Calculated density of states near the Fermi level and degree of spin polarisation near the Fermi level for crystals that contain nickel

This file covers 7 crystals that contain nickel. Their density of states near the Fermi level and degree of spin polarisation near the Fermi level are results of calculations with PBE in FLEUR, not measured values. All calculations start from structures previously relaxed with PBEsol. The column of mean atomic mass is computed from composition, not from the calculations.

| crystal | structure | mean atomic mass (u) | DOS within 0.2 eV of the Fermi level (states/eV per atom) | degree of spin polarisation (%) |
|---|---|---|---|---|
| Co2Ni3Pt3 | Pmmm | 109.90 | 1.3 | 65 |
| Co3Ni3Pt2 | Pm | 92.88 | 1.1 | 70 |
| FeNi2Pt | R-3m | 92.08 | 1.0 | 64 |
| NbCoNiRu | Pmmm | 77.90 | 0.9 | 1 |
| FeNi2Pt | Pmma | 92.08 | 0.8 | 56 |
| MnInNiPt | F-43m | 105.88 | 0.6 | 29 |
| Al3FeCo2Ni2 | I4mm | 46.51 | 0.5 | 18 |

The density of states near the Fermi level and the degree of spin polarisation near the Fermi level broadly increase together: where the density of states near the Fermi level is higher, the degree of spin polarisation near the Fermi level is usually higher. The tendency does not hold for NbCoNiRu and MnInNiPt. Although the density of states near the Fermi level of NbCoNiRu is higher (0.9 states/eV per atom compared with 0.6 states/eV per atom), its degree of spin polarisation near the Fermi level, 1 %, is lower than that of MnInNiPt, 29 %. Co3Ni3Pt2 shows the highest degree of spin polarisation near the Fermi level in the set, 70 %, while NbCoNiRu shows the lowest, 1 %.